### Formation energy, lattice parameter a, density of states near the Fermi level and density in a set of crystals of space group Pmm2

The following table gives calculated values for the formation energy, lattice parameter a, density of states near the Fermi level and density of 19 crystals of space group Pmm2. All values come from r2SCAN+SOC calculations performed in the unnamed plane-wave code.

```
crystal    formation energy (eV/atom)   a (Å)  DOS within 0.2 eV of the Fermi level (states/eV per atom)  density (g/cm³)
NbVN2                           -1.27  2.7666                                                      0.107             7.33
TaVN2                           -1.29  2.7757                                                      0.066            11.11
TiNbN2                          -1.43  2.7810                                                      0.586             6.81
WMoSiN                          -0.11  2.7832                                                      0.388            10.47
TaMoCN                          -0.76  2.8445                                                      0.092            11.88
TaWCN                           -0.73  2.8542                                                      0.062            15.30
TaNbN2                          -1.34  2.8794                                                      0.033            11.59
HfNbN2                          -1.39  2.8803                                                      0.535            10.95
Ta2NbVN4                        -1.29  2.9038                                                      0.054            11.34
WMoSiC                           0.05  2.9288                                                      0.450            10.32
TiTa2NbN4                       -1.38  2.9295                                                      0.454            11.01
Nb3VN4                          -1.26  2.9303                                                      0.229             7.88
Nb3MoN4                         -1.05  2.9515                                                      0.240             8.52
Ta2NbRuN4                       -0.80  2.9518                                                      0.409            11.88
TiNb3N4                         -1.44  2.9611                                                      0.378             7.66
HfTa2NbN4                       -1.35  2.9703                                                      0.417            12.96
ZrNb3N4                         -1.43  3.0173                                                      0.363             8.06
WMoSiGe                          0.00  3.1688                                                      0.340            10.30
AlGa3Bi3P                       -0.07  4.3119                                                      0.069             6.43
```

Knowing the density of a crystal in the table gives little indication of its lattice parameter a. Splitting the table into the 16 crystals that contain nitrogen and the remainder gives mean lattice parameters a of 2.8863 Å and 3.4698 Å, respectively. The extremes of the lattice parameter a in this set are AlGa3Bi3P, at 4.3119 Å, and NbVN2, at 2.7666 Å, the former being the largest and the latter the smallest.